The table below lists the degree of spin polarisation near the Fermi level, mean nearest-neighbour distance and net spin moment per atom of 17 crystals of space group P4/mmm, calculated with PBE in VASP 6.6.1. The column of mean atomic mass derives from the chemical formula rather than from the calculations.

| crystal | degree of spin polarisation (%) | mean nearest-neighbour distance (Å) | net moment per atom (μB) | mean atomic mass (u) |
|---|---|---|---|---|
| Fe5Co2Ni2Pd | 75 | 2.4792 | 1.9 | 62.09 |
| FeNi6Pt | 67 | 2.5043 | 0.8 | 75.39 |
| NiAu2Pd | 59 | 2.7139 | 0.1 | 139.76 |
| Ba2MoPbO6 | 58 | 2.2328 | 0.1 | 67.38 |
| AlCoBi2O6 | 58 | 2.0531 | 0.1 | 59.99 |
| Fe5Co4Pt | 57 | 2.4762 | 2.1 | 71.00 |
| La2VCrO6 | 54 | 2.1070 | 0.5 | 47.68 |
| Fe3Ni2Pt | 52 | 2.5402 | 1.6 | 80.00 |
| La2NiSiO6 | 50 | 1.9901 | 0.1 | 46.06 |
| MnCu3 | 45 | 2.5583 | 0.9 | 61.39 |
| Mn2ZnNi | 45 | 2.5525 | 1.9 | 58.49 |
| FeGe2 | 39 | 2.4924 | 0.1 | 67.03 |
| Mn2PdPt | 38 | 2.7025 | 2.2 | 102.84 |
| ScMn2CuS4 | 32 | 2.3481 | 0.3 | 43.33 |
| Ba2CrNiO6 | 18 | 2.0484 | 0.1 | 48.13 |
| Mn4Ni5Pt | 6 | 2.5032 | 1.7 | 70.83 |
| Ba2MnNiO6 | 0 | 2.1069 | 0.4 | 48.43 |

Among these crystals, the largest mean nearest-neighbour distance belongs to NiAu2Pd, at 2.7139 Å, and the smallest to La2NiSiO6, at 1.9901 Å. On the whole, the mean atomic mass follows the mean nearest-neighbour distance, with a larger mean nearest-neighbour distance usually accompanied by a higher mean atomic mass. One case against the tendency: Mn2ZnNi, with a larger mean nearest-neighbour distance than Fe5Co4Pt (2.5525 Å against 2.4762 Å), has a mean atomic mass of 58.49 u, which is lower than the 71.00 u of Fe5Co4Pt. An exception of the same kind is MnCu3 compared with Mn4Ni5Pt. Here MnCu3 has the larger mean nearest-neighbour distance (2.5583 Å against 2.5032 Å for Mn4Ni5Pt), and its mean atomic mass is nevertheless lower (61.39 u against 70.83 u). Some of these crystals exist only on paper, and calculations like these cannot tell which of them can be made.